Here we list 6 crystals of space group P6_3/mmc together with their densities of states near the Fermi level. The values are results of r2SCAN calculations that we run in VASP. We relax the crystal structures with rev-vdW-DF2 before these calculations. Unlike the other values, the mean atomic mass follows directly from the formula.

```
crystal   DOS within 0.2 eV of the Fermi level (states/eV per atom)  mean atomic mass (u)
Ni2SbTe2                                                      0.442                 98.87
GeSe2                                                         0.446                 76.86
ReTe2                                                         0.806                147.14
FeTe2                                                         0.413                103.68
Cr2SbTe2                                                      0.291                 96.19
V2SbTe2                                                       0.526                 95.77
```

The mean atomic mass does not follow the density of states near the Fermi level in any clear way here. The table places ReTe2 at one end of the density of states near the Fermi level range, with 0.806 states/eV per atom, and Cr2SbTe2 at the other, with 0.291 states/eV per atom.